# Calculated defect formation energy, maximum shift of a host atom and outward shift of the neighbours of point defects in crystals that contain aluminium

Each row of the table is one of 11 point defects in crystals that contain aluminium. The columns give the defect formation energy, maximum shift of a host atom and outward shift of the neighbours. These are results of PET-OMat-S calculations in UPET 0.3.1.

```
crystal    crystal structure                                                defect  defect formation energy (eV)  max. shift of a host atom (Å)  mean outward shift of neighbours (Å)
AlPt5P                P4/mmm                          Al vacancy, cell of 27 atoms                           3.1                          0.025                                   0.0
VAlCo2               Heusler                           V vacancy, cell of 31 atoms                           2.3                          0.035                                   0.0
AlCuPt2               P4/mmm                          Cu vacancy, cell of 31 atoms                           1.0                          0.042                                   0.0
Al6CuPt2               P-3m1  Al vacancy (next to 6 Al and 4 Pt), cell of 35 atoms                           2.3                          0.046                                   0.0
TiTaAl2               P4/mmm                          Al vacancy, cell of 31 atoms                           2.7                          0.048                                   0.0
Ti2AlCu                 Pmmm                          Cu vacancy, cell of 31 atoms                           1.8                          0.099                                   0.0
Al3Ga5As8                 Cm     As-on-Ga antisite (site 1 of 5), cell of 32 atoms                           1.8                          0.147                                   0.1
AlAs                wurtzite                          As vacancy, cell of 71 atoms                           2.8                          0.169                                  -0.2
Al3InO6                   R3                   Al-on-In antisite, cell of 40 atoms                          -3.5                          0.228                                  -0.2
Al3InSb4                Amm2                          In vacancy, cell of 31 atoms                           2.2                          0.445                                  -0.4
Al5InAs6                  Cm            As vacancy (site 2 of 6), cell of 23 atoms                           2.4                          0.737                                  -0.1
```

The Al vacancy in AlPt5P has the highest defect formation energy, with 3.1 eV. The Al-on-In antisite in Al3InO6 has the lowest, with -3.5 eV. For these crystals, knowing the defect formation energy does not help to guess the maximum shift of a host atom. Take the 3 crystals that contain indium. Their defect formation energies average 0.4 eV. The remaining crystals average 2.2 eV.

Each defect is neutral. Its energy assumes that atoms are exchanged with the pure elements.